Here is a table of 6 crystals of space group P-42m with their band gap and lattice parameter a, all calculated with r2SCAN+rVV10 in VASP 6.6.1.

```json
[
  {"crystal": "CrNi2Se4", "band gap (eV)": 0.00, "a (Å)": 5.30},
  {"crystal": "Si5Ge2C", "band gap (eV)": 0.00, "a (Å)": 5.21},
  {"crystal": "In4AsPN2", "band gap (eV)": 0.00, "a (Å)": 5.50},
  {"crystal": "CrCu2Se4", "band gap (eV)": 0.15, "a (Å)": 5.38},
  {"crystal": "AlGaIn2Sb4", "band gap (eV)": 0.43, "a (Å)": 6.32},
  {"crystal": "AlGaIn2As4", "band gap (eV)": 0.77, "a (Å)": 5.86}
]
```

In most cases, a crystal whose lattice parameter a is larger also has a band gap that is larger. An example that does not fit is In4AsPN2 against CrCu2Se4: 5.50 Å against 5.38 Å in lattice parameter a, but 0.00 eV against 0.15 eV in band gap, so the band gap of In4AsPN2 is smaller. The largest lattice parameter a in the table belongs to AlGaIn2Sb4 (6.32 Å), and the smallest to Si5Ge2C (5.21 Å). These calculations do not show which of the crystals can be made in practice, and some are known only on paper.